The following data cover 16 crystals of the CsCl type. Their elastic constant C11 and density of states near the Fermi level were calculated with AM05, using SIESTA 5.4.2.

| crystal | C11 (GPa) | DOS within 0.2 eV of the Fermi level (states/eV per atom) |
|---|---|---|
| NaCd | 23 | 0.423 |
| NaAg | 24 | 0.280 |
| NaZn | 24 | 0.419 |
| SrMg | 30 | 0.818 |
| SrTl | 43 | 0.564 |
| SrCd | 43 | 0.654 |
| SrHg | 63 | 0.554 |
| LiAg | 63 | 0.292 |
| LiAu | 79 | 0.252 |
| MgAg | 92 | 0.286 |
| ScAg | 120 | 0.833 |
| YAu | 151 | 0.598 |
| LuAu | 163 | 0.479 |
| HfAu | 168 | 1.199 |
| HfCu | 178 | 1.437 |
| AlRh | 314 | 0.260 |

In this table the density of states near the Fermi level and the elastic constant C11 show no clear relation.